A survey of degree of spin polarisation near the Fermi level, maximum atomic spin moment and density of states near the Fermi level in crystals that contain chromium

Listed below are 6 crystals that contain chromium together with their degree of spin polarisation near the Fermi level, maximum atomic spin moment and density of states near the Fermi level, as calculated with r2SCAN+rVV10 in VASP 6.6.1. These calculations start from structures previously relaxed with LDA. Unlike the other columns, the mean atomic mass is not calculated but read off from the formula.

| crystal | structure | mean atomic mass (u) | degree of spin polarisation (%) | max. spin moment of an atom (μB) | DOS within 0.2 eV of the Fermi level (states/eV per atom) |
|---|---|---|---|---|---|
| CrCoAs | P4/nmm | 62 | 60 | 2.595 | 0.852 |
| MnCrGa2 | Heusler | 62 | 58 | 2.480 | 0.420 |
| CrSb | NiAs type | 87 | 36 | 3.080 | 0.409 |
| MnCrAl2 | Heusler | 40 | 67 | 2.457 | 0.385 |
| Hf2NbCr2N5 | R3m | 62 | 3 | 2.526 | 0.290 |
| MnCrGe2 | Heusler | 63 | 35 | 3.071 | 0.278 |

There is a general tendency for the maximum atomic spin moment to be larger where the mean atomic mass is higher. It is instructive to look at MnCrGa2 and MnCrGe2. Their mean atomic mass hardly differs (62 u, 63 u), but the maximum atomic spin moment of MnCrGa2 is 2.480 μB and that of MnCrGe2 is 3.071 μB.